For 10 crystals of space group P4/mmm that contain oxygen, the net spin moment per atom and mean nearest-neighbour distance given below were calculated with PBE using VASP 6.6.1. The mean atomic mass follows directly from the composition and is not a result of the calculations.

```json
[
  {"crystal": "BaCo2Bi2O", "net moment per atom (μB)": 0.553, "mean nearest-neighbour distance (Å)": 2.5267, "mean atomic mass (u)": 114.9},
  {"crystal": "Ba2RuPbO6", "net moment per atom (μB)": 0.291, "mean nearest-neighbour distance (Å)": 2.2242, "mean atomic mass (u)": 67.9},
  {"crystal": "CrPbO2", "net moment per atom (μB)": 0.000, "mean nearest-neighbour distance (Å)": 2.1612, "mean atomic mass (u)": 72.8},
  {"crystal": "RbLaRu2O6", "net moment per atom (μB)": 0.084, "mean nearest-neighbour distance (Å)": 2.1293, "mean atomic mass (u)": 52.3},
  {"crystal": "KLaRu2O6", "net moment per atom (μB)": 0.098, "mean nearest-neighbour distance (Å)": 2.1179, "mean atomic mass (u)": 47.6},
  {"crystal": "Sr2TiCrO6", "net moment per atom (μB)": 0.200, "mean nearest-neighbour distance (Å)": 2.0968, "mean atomic mass (u)": 37.1},
  {"crystal": "Sr2TiMnO6", "net moment per atom (μB)": 0.301, "mean nearest-neighbour distance (Å)": 2.0846, "mean atomic mass (u)": 37.4},
  {"crystal": "Sr2FeNiO6", "net moment per atom (μB)": 0.436, "mean nearest-neighbour distance (Å)": 2.0607, "mean atomic mass (u)": 38.6},
  {"crystal": "CaFeCO2", "net moment per atom (μB)": 0.340, "mean nearest-neighbour distance (Å)": 2.0466, "mean atomic mass (u)": 28.0},
  {"crystal": "ZnFeO2", "net moment per atom (μB)": 0.779, "mean nearest-neighbour distance (Å)": 2.0279, "mean atomic mass (u)": 38.3}
]
```

The largest mean nearest-neighbour distance, 2.5267 Å, belongs to BaCo2Bi2O, the smallest, 2.0279 Å, to ZnFeO2. In most cases the mean nearest-neighbour distance is larger where the mean atomic mass is higher. The tendency does not hold for Sr2FeNiO6 and Sr2TiCrO6: the mean atomic mass of Sr2FeNiO6 is higher (38.6 u against 37.1 u), while its mean nearest-neighbour distance is smaller (2.0607 Å against 2.0968 Å).